### Computed minimum direct gap and volume per atom of crystals of three elements

For 18 crystals of three elements I calculated the minimum direct gap and volume per atom with revTPSS, running the calculations in VASP 6.6.1. The results are in the table that follows.

| crystal | structure | minimum direct gap (eV) | volume per atom (Å³) |
|---|---|---|---|
| ZrHf3O8 | P-42m | 4.558 | 11.069 |
| ScInO3 | R32 | 3.057 | 12.501 |
| KTaO3 | cubic perovskite | 2.778 | 12.916 |
| CaSnO3 | cubic perovskite | 2.615 | 13.351 |
| LaTaO4 | P-4m2 | 2.594 | 12.552 |
| GaAlN2 | P3m1 | 2.574 | 11.024 |
| HfGeO4 | P-42_1m | 2.477 | 11.109 |
| ScAlO3 | cubic perovskite | 2.399 | 9.510 |
| ZrCdN2 | R-3m | 2.243 | 12.928 |
| Al2AsP | P3m1 | 2.151 | 21.747 |
| TaAgO3 | R-3c | 1.897 | 12.186 |
| Mg3CdO4 | Pm | 1.696 | 13.074 |
| AgHF2 | R-3m | 1.667 | 14.168 |
| PbTiO3 | cubic perovskite | 1.653 | 12.324 |
| LiCoO2 | R-3m | 1.389 | 7.988 |
| Sc3AlN4 | C2/m | 1.347 | 10.787 |
| GeSnO4 | I4_1/a | 1.209 | 10.500 |
| In2AsP | R3m | 0.147 | 27.212 |

Knowing the minimum direct gap of a crystal in this table tells me little about its volume per atom.